For 6 single layers, the table gives the ionisation energy, minimum direct gap and electron affinity as calculated with PBE+D3 in Quantum ESPRESSO. Relaxation of the crystal structures had been done with PBE before the present calculations.

| crystal | ionisation energy (eV) | minimum direct gap (eV) | electron affinity (eV) |
|---|---|---|---|
| ZnHgCl4 | 7.43 | 2.4 | 5.015 |
| ZnCdBr4 | 7.15 | 3.3 | 3.868 |
| CdHgBr4 | 7.06 | 2.1 | 4.927 |
| GeSnSe4 | 5.83 | 0.4 | 5.563 |
| As2SeS2 | 5.71 | 2.2 | 3.723 |
| Bi2SeS2 | 5.11 | 1.4 | 3.825 |

Of the crystals in the table, ZnCdBr4 has the largest minimum direct gap, 3.3 eV, and GeSnSe4 the smallest minimum direct gap, 0.4 eV. On the whole, a larger minimum direct gap goes with a higher ionisation energy. The tendency does not hold for ZnCdBr4 and ZnHgCl4. Although ZnCdBr4 has a larger minimum direct gap (3.3 eV, compared with 2.4 eV), its ionisation energy is lower: 7.15 eV against 7.43 eV. Taking the 3 crystals that contain selenium as a group, their mean minimum direct gap is 1.3 eV, against 2.6 eV for all others.